**Density of states near the Fermi level and substitution energy of arsenic-doped crystals that contain silicon**

Calculations with r2SCAN, performed in VASP 6.6.1, provide the density of states near the Fermi level and substitution energy of the 11 arsenic-doped crystals that contain silicon gathered in the following table.

```
crystal     crystal structure                      defect  DOS within 0.4 eV of the Fermi level (states/eV per atom)  substitution energy (eV)
Si7Ge                      R3  As-doped, cell of 32 atoms                                                      0.152                      0.13
Si4Ge3Sn                 P3m1  As-doped, cell of 32 atoms                                                      0.157                      0.53
Si4Ge2SnC3               P3m1  As-doped, cell of 30 atoms                                                      0.166                      1.31
Li2Si                    R-3m  As-doped, cell of 24 atoms                                                      0.195                     -1.24
LaIrSi3                  I4mm  As-doped, cell of 25 atoms                                                      0.293                     -0.19
AlCo2Si2                P-3m1  As-doped, cell of 45 atoms                                                      0.300                      1.03
YSi3                   I4/mmm  As-doped, cell of 32 atoms                                                      0.342                     -0.06
YSi2                 I4_1/amd  As-doped, cell of 30 atoms                                                      0.410                      0.02
HfTiW2Si4                  Pm  As-doped, cell of 32 atoms                                                      0.487                      0.49
Pd2Si            antifluorite  As-doped, cell of 24 atoms                                                      0.492                      0.96
MoSiC                    I4mm  As-doped, cell of 27 atoms                                                      0.508                     -1.94
```

There is no evident connection here between the substitution energy and the density of states near the Fermi level. The highest density of states near the Fermi level in the table belongs to As-doped MoSiC (0.508 states/eV per atom), and the lowest to As-doped Si7Ge (0.152 states/eV per atom). These energies describe neutral defects and are referred to the pure elements as the source and sink of atoms.